For 6 crystals of the ReO3 type that contain fluorine, the minimum direct gap, lattice parameter a and density come from calculations with PBEsol in SIESTA. The table collects them. The mean atomic mass is not a result of the calculations. It follows from the formula.

```
crystal  minimum direct gap (eV)   a (Å)  density (g/cm³)  mean atomic mass (u)
AlF3                       8.214  3.6218            2.935                    21
ScF3                       6.715  4.0237            2.599                    25
InF3                       3.897  4.1622            3.957                    43
LuF3                       6.461  4.2545            5.002                    58
YF3                        7.958  4.3367            2.970                    36
BiF3                       2.950  4.5580            4.664                    66
```

In general, a larger lattice parameter a goes with a higher mean atomic mass. YF3 and InF3 go against this. YF3 has a larger lattice parameter a (4.3367 Å against 4.1622 Å), yet its mean atomic mass is lower (36 u against 43 u). Of all crystals in the table, BiF3 has the largest lattice parameter a and AlF3 the smallest.